**Table of mean nearest-neighbour distance, density and formation energy across crystals of space group C2/m**

This memo covers 17 crystals of space group C2/m. Their mean nearest-neighbour distance, density and formation energy come from SevenNet-l3i5 calculations run in SevenNet 0.13.0 and are given in the table that follows. Do not count the mean atomic mass among the computed results. It is fixed by the formula.

```
crystal      mean nearest-neighbour distance (Å)  density (g/cm³)  mean atomic mass (u)  formation energy (eV/atom)
Co5Cu                                      2.452            9.030                 59.70                        0.06
Au3Pt                                      2.868           18.783                196.50                        0.03
Co2NiSe4                                   2.389            7.071                 70.35                       -0.30
SrZrCo4Ge4                                 2.452            7.357                 70.51                       -0.46
TiNb3Se8                                   2.577            5.907                 79.86                       -0.73
Ti4Cr3N7                                   2.063            5.646                 31.82                       -1.18
Sc2InN3                                    2.267            5.653                 41.13                       -1.19
Sc5Ga2N7                                   2.177            4.942                 33.02                       -1.40
Zr3CN2                                     2.305            6.882                 52.28                       -1.48
Ba2Bi2Se3O2                                2.516            6.451                106.84                       -1.52
HfRuPb2O6                                  2.138            9.803                 79.00                       -1.76
La2YAg3O6                                  2.151            5.763                 65.53                       -2.23
EuGaO3                                     1.997            6.195                 53.94                       -2.27
Mg6ZnO7                                    2.123            3.944                 23.09                       -2.50
KTaO3                                      2.077            5.448                 53.61                       -2.65
TiO2                                       1.866            3.615                 26.62                       -3.06
Ba2LaTaO6                                  2.203            6.913                 69.05                       -3.10
```

In most rows, a larger mean nearest-neighbour distance is paired with a higher mean atomic mass. Treat this as a tendency, not a rule. A counterexample: Co5Cu (mean nearest-neighbour distance 2.452 Å, mean atomic mass 59.70 u) and HfRuPb2O6 (mean nearest-neighbour distance 2.138 Å, mean atomic mass 79.00 u). The mean nearest-neighbour distance of Co5Cu is larger, yet its mean atomic mass is lower. The largest mean nearest-neighbour distance in the table belongs to Au3Pt, and the smallest mean nearest-neighbour distance belongs to TiO2.